### Change in volume per atom, distance to the site's neighbours and density of states near the Fermi level calculated for point defects in crystals that contain gold

r2SCAN calculations with the unnamed plane-wave code were performed for 11 point defects in crystals that contain gold, and the resulting change in volume per atom, distance to the site's neighbours and density of states near the Fermi level are given in the table.

\begin{tabular}{lrrrrr}
\hline
crystal & crystal structure & defect & change in volume (\%) & mean distance to neighbours (Å) & DOS within 0.4 eV of the Fermi level (states/eV per atom) \\
\hline
Ni3Au3Sn2 & R-3m & 8.33\% Zn & -1.02 & 2.66 & 0.453 \\
Cu5AuSn2 & Amm2 & 25\% Pb & 2.46 & 2.90 & 0.269 \\
Ag3Au & I4/mmm & In-doped, cell of 32 atoms & 0.76 & 2.93 & 0.257 \\
YAuGe & P6\_3mc & Zr-doped, cell of 24 atoms & -1.47 & 3.19 & 0.263 \\
Au & fcc & 3.7\% Ca & 1.43 & 2.94 & 0.301 \\
K2AuBr4 & P4/mmm & Ca-doped, cell of 28 atoms & -2.23 & 3.12 & 0.279 \\
In3Au2Sn & R-3m & 25\% Cd & 3.32 & 2.98 & 0.342 \\
Au2PdSn3 & R-3c & 8.33\% Ga & -1.42 & 2.71 & 0.346 \\
BeAu & P2\_13 & In-doped, cell of 32 atoms & 1.24 & 2.73 & 0.128 \\
SrGa2Au2 & Cmme & Ge-doped, cell of 30 atoms & -0.04 & 2.63 & 0.396 \\
AuSn & NiAs type & 6.25\% Ag & 0.02 & 2.87 & 0.321 \\
\hline
\end{tabular}

No clear relation between density of states near the Fermi level and change in volume per atom is apparent in this set. The changes in volume per atom range from −2.23 % for Ca-doped K2AuBr4 to 3.32 % for In3Au2Sn with 25% Cd. Although the densities of states near the Fermi level of In3Au2Sn with 25% Cd and Au2PdSn3 with 8.33% Ga are almost equal, at 0.342 states/eV per atom and 0.346 states/eV per atom, their changes in volume per atom differ markedly, at 3.32 % and −1.42 %.